**Calculated maximum atomic spin moments for crystals that contain cobalt**

Calculated maximum atomic spin moments for 9 crystals that contain cobalt (r2SCAN, VASP). All crystal structures had first been relaxed with PBE+U. Mean atomic masses were taken from the formulae and are not outputs of the runs.

```
crystal      structure  max. spin moment of an atom (μB)  mean atomic mass (u)
SrCo3Ir4O12       Im-3                              2.27                  61.3
NaLaCo6O8         Pm-3                              2.55                  40.2
CdCo2SiO5       P4/nmm                              2.69                  37.6
Ba2InCoO5         Imma                              2.79                  58.7
CaCoBO4           Ccc2                              2.86                  24.8
Rb4VCoO6          Amm2                              2.89                  45.6
SrCr2Co2O8         R-3                              3.03                  33.7
BaNaCoF6            Cc                              3.25                  37.0
Mn3CoP4O16          Pm                              3.75                  25.2
```

- Range of maximum atomic spin moment: from 2.27 μB for SrCo3Ir4O12 up to 3.75 μB for Mn3CoP4O16.
- In crystals whose mean atomic mass is higher, the maximum atomic spin moment is mostly smaller.
- Against the trend, BaNaCoF6 has a maximum atomic spin moment of 3.25 μB, larger than the 2.86 μB of CaCoBO4, even though its mean atomic mass of 37.0 u is higher than the 24.8 u of CaCoBO4.
- Ba2InCoO5 and NaLaCo6O8 also go against the trend. Ba2InCoO5 has the higher mean atomic mass (58.7 u against 40.2 u), yet its maximum atomic spin moment is larger (2.79 μB against 2.55 μB).